This table collects calculated band gap and mean nearest-neighbour distance for 6 sheets that contain boron. The method throughout is LDA, and the program is Quantum ESPRESSO.

```json
[
  {"crystal": "BN", "form": "4 layers", "band gap (eV)": 4.226, "mean nearest-neighbour distance (Å)": 1.4365},
  {"crystal": "AlBN2", "form": "single layer", "band gap (eV)": 3.325, "mean nearest-neighbour distance (Å)": 1.5256},
  {"crystal": "B2AsN", "form": "single layer", "band gap (eV)": 1.112, "mean nearest-neighbour distance (Å)": 1.5850},
  {"crystal": "B2TeC", "form": "2 layers", "band gap (eV)": 0.000, "mean nearest-neighbour distance (Å)": 1.7831},
  {"crystal": "BP", "form": "2 layers", "band gap (eV)": 0.277, "mean nearest-neighbour distance (Å)": 1.8368},
  {"crystal": "BAs", "form": "2 layers", "band gap (eV)": 0.178, "mean nearest-neighbour distance (Å)": 1.9345}
]
```

- The band gap and the mean nearest-neighbour distance tend to run in opposite directions here. Where the band gap is larger, the mean nearest-neighbour distance is mostly smaller.
- One exception is BP. Its band gap is larger than that of B2TeC (0.277 eV against 0.000 eV), yet its mean nearest-neighbour distance is larger (1.8368 Å against 1.7831 Å).
- Of the crystals listed, BN has the largest band gap, at 4.226 eV, and B2TeC has the smallest band gap, at 0.000 eV.
- For the 3 crystals that contain nitrogen, the mean band gap comes to 2.888 eV. The remaining crystals give a mean of 0.152 eV.